### Calculated minimum direct gaps of crystals that contain germanium

Calculations with HSE06 in the unnamed plane-wave code provided the minimum direct gaps of the 7 crystals that contain germanium listed here. The structures used here had been relaxed with r2SCAN in a previous step. Mean atomic masses are obtained from the chemical formula, not from the calculations.

| crystal | structure | minimum direct gap (eV) | mean atomic mass (u) |
|---|---|---|---|
| GeBi2Te4 | I-4m2 | 0.169 | 143 |
| Sc2GeTe4 | I-4m2 | 0.825 | 96 |
| Hf3GeO8 | Cmmm | 2.831 | 61 |
| GeC | P6_3mc | 4.215 | 42 |
| SiGe2C3 | P3m1 | 4.213 | 35 |
| GeO2 | P4_12_12 | 5.449 | 35 |
| Li2GeF6 | P321 | 9.095 | 22 |

The largest minimum direct gap belongs to Li2GeF6 (9.095 eV). The smallest belongs to GeBi2Te4 (0.169 eV). In general, the mean atomic mass is lower where the minimum direct gap is larger. GeC and SiGe2C3 run against this tendency. The minimum direct gap is 4.215 eV for GeC and 4.213 eV for SiGe2C3, but the mean atomic mass of GeC, 42 u, is higher than that of SiGe2C3, 35 u.